Calculated band gap, volume per atom and minimum optical phonon frequency for crystals that contain tin

This table holds calculated band gap, volume per atom and minimum optical phonon frequency for 14 crystals that contain tin. The method was rev-vdW-DF2, and the program Quantum ESPRESSO.

| crystal | structure | band gap (eV) | volume per atom (Å³) | min. optical phonon at Γ (cm⁻¹) |
|---|---|---|---|---|
| SnPbBr4 | C2/m | 2.028 | 35.00 | 25.77 |
| Si3SnO6 | R3 | 1.629 | 13.21 | 142.06 |
| SnPb3O6 | R3 | 1.571 | 16.70 | 82.64 |
| SnS2 | CdI2 type | 1.130 | 23.08 | 196.39 |
| SnPbO3 | P4mm | 1.036 | 14.01 | -61.04 |
| MgSnS2 | P4mm | 0.644 | 24.63 | 67.63 |
| SnSe2 | CdI2 type | 0.323 | 26.35 | 118.93 |
| SnC | P-6m2 | 0.241 | 18.94 | -184.33 |
| GeSn2Se6 | P-31m | 0.177 | 25.38 | 48.21 |
| Al2CdSnO6 | P-3m1 | 0.000 | 11.81 | 44.95 |
| MoSnSe2S2 | P-6m2 | 0.000 | 21.45 | -26.42 |
| PtSiSnC | R3m | 0.000 | 15.41 | 88.32 |
| ZnSnO3 | R3m | 0.000 | 12.09 | 114.25 |
| SnC | P6_3/mmc | 0.000 | 20.75 | -46.72 |

In this table the band gap and the minimum optical phonon frequency show no clear relation. The highest minimum optical phonon frequency in the table is that of SnS2, at 196.39 cm⁻¹, and the lowest is that of SnC (P-6m2), at -184.33 cm⁻¹. Of the crystals listed, 3 contain carbon. Their mean minimum optical phonon frequency is -47.58 cm⁻¹, while that of the others is 68.49 cm⁻¹.

A remark on the table that follows: imaginary phonon frequencies are recorded as negative numbers. Their presence means that the structure is unstable in the form considered.